## Overview of crystals that contain hydrogen with calculated formation energy and band gap

We calculate the formation energy and band gap of 14 crystals that contain hydrogen with PBEsol, using VASP, and collect the values in the table below.

```
crystal,structure,formation energy (eV/atom),band gap (eV)
NaLiB2H8,Amm2,-0.2996,6.4
Na4HCl3,Pm-3m,-1.3913,4.1
YInH6O6,P-6,-1.6221,3.0
SrCaH4,Pmc2_1,-0.5992,2.8
CaH2,Pnma,-0.6233,2.8
KLaMgH6,P3m1,-0.3822,2.7
RbCuH2O2,C2,-0.9860,2.2
NaZnHCl2,Pmmm,-0.9580,2.2
MgZnFeH6,F-43m,-0.1898,1.9
KLaZnH6,P3m1,-0.2986,1.4
LiGaPdH6,P-31c,0.0011,0.0
TiSnH6,Fm-3m,0.3639,0.0
HgHF,P4/nmm,-0.3886,0.0
V2SiSnH2,Pmm2,-0.1489,0.0
```

Of all entries, TiSnH6 reaches the highest formation energy (0.3639 eV/atom), while YInH6O6 shows the lowest (-1.6221 eV/atom). The table shows a tendency for the band gap to decrease as the formation energy increases. The tendency does not hold between NaLiB2H8 and RbCuH2O2: the formation energy is -0.2996 eV/atom for NaLiB2H8 and -0.9860 eV/atom for RbCuH2O2, but the band gap is 6.4 eV for NaLiB2H8 and 2.2 eV for RbCuH2O2, so NaLiB2H8 has the larger band gap. A further exception is MgZnFeH6. Compared with HgHF, it shows a higher formation energy (-0.1898 eV/atom versus -0.3886 eV/atom) but a band gap that is larger (1.9 eV versus 0.0 eV). For NaLiB2H8 and KLaZnH6, the band gap differs clearly (6.4 eV and 1.4 eV), although the formation energy is nearly the same (-0.2996 eV/atom and -0.2986 eV/atom).